Below you'll find mean nearest-neighbour distance, surface energy, electron affinity and minimum direct gap for 6 films with (100) faces that contain oxygen. These are calculated values. I used CP2K with PBE+D3.

\begin{tabular}{lrrrrrr}
\hline
crystal & crystal structure & film & mean nearest-neighbour distance (Å) & surface energy (J/m²) & electron affinity (eV) & minimum direct gap (eV) \\
\hline
LaCuSeO(100) & P4/nmm & 8.1 Å & 2.3518 & 1.0 & 2.160 & 1.43 \\
Bi2SO2(100) & I4/mmm & 3.8 Å & 2.3047 & 0.6 & 3.554 & 1.64 \\
SnO2(100) & rutile & 4.8 Å & 2.0491 & 1.3 & 6.692 & 1.61 \\
Al2O3(100) & C2/m & 5.8 Å & 1.7955 & 0.9 & 2.659 & 4.35 \\
BAsO4(100) & I-4 & 9.0 Å & 1.5221 & 1.5 & 5.557 & 2.94 \\
AlNO4(100) & I-4 & 9.2 Å & 1.4160 & -0.6 & 4.579 & 2.82 \\
\hline
\end{tabular}

If you sort by minimum direct gap, the mean nearest-neighbour distance mostly drops as you go. A larger minimum direct gap tends to mean a smaller mean nearest-neighbour distance. Al2O3(100) and AlNO4(100) go against this. Al2O3(100) has the larger minimum direct gap of the two (4.35 eV against 2.82 eV), but its mean nearest-neighbour distance is larger: 1.7955 Å against 1.4160 Å. For minimum direct gap, Al2O3(100) is at the top with 4.35 eV. LaCuSeO(100) is at the bottom with 1.43 eV.